The densities of states near the Fermi level of crystals of space group Amm2 that contain silicon

The following table contains the densities of states near the Fermi level of 9 crystals of space group Amm2 that contain silicon. None of the values are measured. They were obtained from calculations with PBEsol in FLEUR. Before these calculations, the structures had been relaxed with r2SCAN. The mean atomic mass needs no calculation, since it is determined by the formula of each crystal.

```
crystal    DOS within 0.2 eV of the Fermi level (states/eV per atom)  mean atomic mass (u)
TaWSi2Ge2                                                      0.257                  94.4
W2Si3Ge                                                        0.110                  87.4
Ta2Si3Ge                                                       0.283                  86.5
WMoSi2Ge2                                                      0.136                  80.2
Ti3Ta3Si4                                                      0.335                  79.9
NbWSi4                                                         0.568                  64.8
TiWSi4                                                         0.569                  57.3
Ti3Nb3Si4                                                      0.398                  53.5
Ni4Si3Ge                                                       0.297                  49.0
```

- As a rule, though not without exceptions, the crystals whose density of states near the Fermi level is higher are those whose mean atomic mass is lower.
- Not every pair follows this rule. With 0.568 states/eV per atom against 0.297 states/eV per atom, NbWSi4 has a higher density of states near the Fermi level than Ni4Si3Ge, but its mean atomic mass is higher: 64.8 u compared with 49.0 u.
- Grouping the table shows a difference in density of states near the Fermi level: a mean of 0.217 states/eV per atom for the 5 crystals that contain germanium, and 0.467 states/eV per atom for the rest.